The longitudinal speed of sound, Young's modulus and transverse speed of sound of 10 crystals that contain silicon were calculated with GFN1-xTB by means of tblite 0.8.0. The values are reported in the table below.

| crystal | structure | longitudinal speed of sound (km/s) | Young's modulus (GPa) | transverse speed of sound (km/s) |
|---|---|---|---|---|
| SiC | P-6m2 | 11.22 | 303 | 6.5 |
| Si7SnC8 | F-43m | 9.92 | 313 | 5.8 |
| Si4Ge3C | P-43m | 6.65 | 120 | 3.6 |
| CoSi | P2_13 | 6.84 | 198 | 3.4 |
| Co3RhSi4 | R3 | 6.30 | 175 | 3.1 |
| SiGe5C2 | P-42m | 5.76 | 119 | 3.1 |
| Si3Sn | P-4m2 | 5.96 | 86 | 3.1 |
| Si5Ge2Sn2C | Cm | 5.70 | 95 | 2.9 |
| Si2Ge3Sn | C222_1 | 5.18 | 88 | 2.7 |
| Si3Ge5SnPb | P1 | 4.70 | 82 | 2.5 |

In general, a higher Young's modulus is accompanied by a higher longitudinal speed of sound, although the relation is not strict. Comparison of Si5Ge2Sn2C with Si3Sn shows a departure from this pattern. The Young's modulus of Si5Ge2Sn2C is higher (95 GPa compared with 86 GPa), whereas its longitudinal speed of sound is lower (5.70 km/s compared with 5.96 km/s). Of all entries, the Young's modulus of Si7SnC8 is the highest, with 313 GPa. The Young's modulus of Si3Ge5SnPb is the lowest, with 82 GPa. The mean Young's modulus is 101 GPa among the 5 crystals that contain germanium and 215 GPa among the remaining ones.